# Volume per atom, formation energy, density and density of states near the Fermi level of crystals of three elements

Below are 19 crystals of three elements. For each one the table gives the volume per atom, formation energy, density and density of states near the Fermi level, as calculated with r2SCAN in VASP 6.6.1.

```
crystal	volume per atom (Å³)	formation energy (eV/atom)	density (g/cm³)	DOS within 0.2 eV of the Fermi level (states/eV per atom)
K2TaI6 (Fm-3m)	41.31	-1.15	4.56	0.94
TiTaC (P3m1)	13.43	-0.72	9.93	0.88
NaCuAs (P6_3/mmc)	20.14	-0.30	4.44	0.65
Co3SiSn3 (Cm)	16.61	0.03	8.01	0.53
Nb3AlN4 (Pm-3m)	10.64	-0.87	7.05	0.53
Ti4VN5 (Immm)	9.35	-1.82	5.55	0.51
TiNbCu6 (Pmm2)	12.90	0.00	8.40	0.48
Ga4Sb3As (Cmmm)	22.16	0.25	6.74	0.48
ZrTiN2 (C2/m)	10.90	-1.93	6.36	0.40
Cu2GeO4 (I-42m)	11.61	-1.07	5.39	0.39
Zr2Si3Ge (C2)	16.95	-0.52	5.54	0.31
InAgAu2 (Amm2)	18.42	-0.14	13.90	0.30
ThCu2Sn2 (P4/nmm)	20.81	-0.37	9.52	0.25
PdPtSi (Amm2)	14.35	-0.67	12.71	0.20
Zr2CS (P6_3/mmc)	15.52	-1.59	6.06	0.20
MgSi2B2 (Pnnm)	13.73	0.14	2.47	0.19
CsGaCl3 (cubic perovskite)	27.24	-1.58	3.77	0.17
CdHgO2 (P4/nmm)	13.87	-0.75	10.33	0.11
Ge2PbC (P-6m2)	21.08	0.63	7.18	0.09
```

Of all entries, InAgAu2 has the highest density at 13.90 g/cm³, and MgSi2B2 has the lowest density at 2.47 g/cm³. For these crystals, formation energy and density do not follow each other in any clear way.